Mean nearest-neighbour distance, effective electron mass and density in a set of crystals of three elements

For 8 crystals of three elements, the mean nearest-neighbour distance, effective electron mass and density were calculated with HSE06+D3 using VASP. The results are collected in the following table.

```
crystal   structure  mean nearest-neighbour distance (Å)  electron mass (mₑ)  density (g/cm³)
H6C8S          P2_1                               1.1991               6.341            1.401
H27C17S         P-1                               1.1270               4.019            1.187
TeH27C17        P-1                               1.1350               3.965            1.532
Ba3PbO4        Amm2                               2.4989               0.891            7.004
YSiTe3        P-31m                               2.5872               0.422            4.929
SnSeS          P3m1                               2.6135               0.361            5.067
InBiTe3         R3m                               2.9880               0.191            7.131
Bi2TeSe2       R-3m                               2.9285               0.150            7.555
```

As a rule, though not without exceptions, a larger effective electron mass is accompanied by a smaller mean nearest-neighbour distance. A counterexample is provided by H6C8S and H27C17S. The former has the larger effective electron mass, 6.341 mₑ as opposed to 4.019 mₑ, but the larger mean nearest-neighbour distance, 1.1991 Å as opposed to 1.1270 Å. Among the entries, InBiTe3 has the largest mean nearest-neighbour distance, at 2.9880 Å, and H27C17S has the smallest mean nearest-neighbour distance, at 1.1270 Å.